Table of mean nearest-neighbour distance, formation energy and density of states near the Fermi level for crystals that contain tellurium

We have now calculated the mean nearest-neighbour distance, formation energy and density of states near the Fermi level for 12 crystals that contain tellurium, using PBEsol in VASP 6.6.1, and the results are collected in the table.

| crystal | structure | mean nearest-neighbour distance (Å) | formation energy (eV/atom) | DOS within 0.2 eV of the Fermi level (states/eV per atom) |
|---|---|---|---|---|
| Fe2TeO | R-3m | 2.282 | −0.197 | 0.8 |
| Ni6SiTe2 | I4mm | 2.447 | −0.328 | 0.6 |
| Ga2TeS2 | I4/mmm | 2.650 | −0.102 | 0.6 |
| Ba2CuTeSe6 | I4/m | 2.692 | −0.839 | 0.2 |
| CrAuTe2 | P-3m1 | 2.793 | 0.005 | 0.4 |
| BiP3Te4Se2 | Imm2 | 2.793 | 0.143 | 0.5 |
| Ag2Te | Cmce | 2.841 | 0.024 | 0.1 |
| Sr2TiCrTe6 | P-3m1 | 2.864 | −0.770 | 0.6 |
| BiAs3Te4Se2 | Imm2 | 2.874 | 0.037 | 0.6 |
| Ge2SnTe2Se | P-3m1 | 2.915 | −0.186 | 0.0 |
| Hg2Pb3Te5 | C2/m | 3.087 | −0.211 | 0.3 |
| LaTe | CsCl type | 3.353 | −1.514 | 1.0 |

Knowing the mean nearest-neighbour distance of a crystal in this table tells us little about its density of states near the Fermi level.